Effective electron mass and Young's modulus across crystals of four elements

Here are 13 crystals of four elements with their effective electron mass and Young's modulus. These values come from HISS calculations run in the unnamed plane-wave code.

| crystal | structure | electron mass (mₑ) | Young's modulus (GPa) |
|---|---|---|---|
| Ca2SiGeO6 | Fm-3m | 0.344 | 391.57 |
| TiMnIrGe | F-43m | 0.519 | 379.91 |
| SrCaGe2O6 | Pmma | 0.253 | 353.91 |
| HfMnIrGe | F-43m | 0.556 | 321.55 |
| ZrMnIrGe | F-43m | 0.673 | 301.28 |
| HfVSn2O8 | Immm | 3.037 | 299.52 |
| GdYSc2O6 | Pmn2_1 | 1.779 | 243.12 |
| Ti4Ni3PtGe4 | P-43m | 0.551 | 233.86 |
| Ti4NiPt3Ge4 | P-43m | 0.946 | 212.77 |
| LuScV2O8 | I-4m2 | 1.058 | 158.81 |
| MgCu2SiSe4 | I-42m | 0.190 | 71.28 |
| Mg2AlAgSe4 | I-42m | 0.199 | 51.02 |
| NaZn2AlTe4 | I-42m | 0.164 | 39.58 |

In this table I can't see any clear relation between effective electron mass and Young's modulus.